# Worked example on point defects in crystals that contain antimony: distance to the site's neighbours, substitution energy and change in volume per atom

In the table, 12 point defects in crystals that contain antimony appear with their distance to the site's neighbours, substitution energy and change in volume per atom. Each value was calculated with PBEsol in VASP.

```
crystal,crystal structure,defect,mean distance to neighbours (Å),substitution energy (eV),change in volume (%)
Na3Sb,P6_3/mmc,"Sr-doped, cell of 24 atoms",3.51,0.0,3.548
Bi2Sb2Te3Se3,C2/m,"I-doped, cell of 30 atoms",3.19,0.1,2.529
GaB3SbAs3,Pmm2,"Zn-doped, cell of 32 atoms",2.43,-0.4,2.348
Al3GaSbAs2P,Pm,"Cd-doped, cell of 32 atoms",2.63,0.9,0.696
In6SbAs5,P3m1,"Ge-doped, cell of 36 atoms",2.61,1.0,-0.009
BSb,zinc blende,"C-doped, cell of 54 atoms",2.26,2.2,-0.320
AlGa3Sb2As2,P-4m2,"Zn-doped, cell of 32 atoms",2.58,0.3,-0.614
Ga2In3Sb3As2,Cm,"Si-doped, cell of 30 atoms",2.47,0.9,-0.670
Al2SbAs,R3m,"Se-doped, cell of 28 atoms",2.55,-0.5,-1.814
Al2SbP,R3m,"Ge-doped, cell of 28 atoms",2.43,0.4,-1.985
AlGa2SbAs2,Pmn2_1,"P-doped, cell of 24 atoms",2.41,-0.6,-2.910
GaInSbP,P3m1,"N-doped, cell of 32 atoms",2.21,1.1,-3.009
```

On the whole, the distance to the site's neighbours was larger where the change in volume per atom was larger. One exception was Zn-doped GaB3SbAs3. Its change in volume per atom of 2.348 % was larger than the -0.614 % of Zn-doped AlGa3Sb2As2, but its distance to the site's neighbours of 2.43 Å was smaller than the 2.58 Å of Zn-doped AlGa3Sb2As2. Another departure appeared when C-doped BSb was compared with Se-doped Al2SbAs. Although C-doped BSb had a larger change in volume per atom (-0.320 % versus -1.814 %), the distance to the site's neighbours we obtained for it, 2.26 Å, was smaller than that of Se-doped Al2SbAs, which was 2.55 Å. In this set, the distance to the site's neighbours ranged from 2.21 Å for N-doped GaInSbP to 3.51 Å for Sr-doped Na3Sb.

We treated the defects as neutral and referred their energies to the pure elements as the source and sink of atoms.